**Calculated values of density of states near the Fermi level, work function and maximum atomic spin moment for films that contain chromium**

The table below lists the density of states near the Fermi level, work function and maximum atomic spin moment of 6 films that contain chromium, which I calculated with LDA in CP2K 2026.2. All calculations used structures that had previously been relaxed with PBE.

```
crystal         crystal structure                    film  DOS within 0.2 eV of the Fermi level (states/eV per atom)  work function (eV)  max. spin moment of an atom (μB)
MnCrTe2(11-20)              P-3m1                   8.4 Å                                                      0.581                 4.4                              4.39
CrGeTe2(10-10)              P-3m1                   7.2 Å                                                      0.319                 4.5                              4.07
CrNiTe2(11-20)                  –  8 Å, Te at the surface                                                      0.781                 4.7                              3.53
MnCr2Te6(001)                   –  8 Å, Cr at the surface                                                      0.571                 5.1                              3.53
CrSb(10-10)             NiAs type                  10.4 Å                                                      0.465                 5.0                              3.50
CrS2(110)                   I-42d                   5.4 Å                                                      0.627                 5.7                              2.87
```

Crystals with a larger work function tend to have a smaller maximum atomic spin moment, although the trend is not without exceptions. For MnCr2Te6(001) and CrSb(10-10), the trend is reversed: MnCr2Te6(001) has the larger work function of the two (5.1 eV and 5.0 eV), but the maximum atomic spin moment of MnCr2Te6(001) (3.53 μB) is larger than that of CrSb(10-10) (3.50 μB).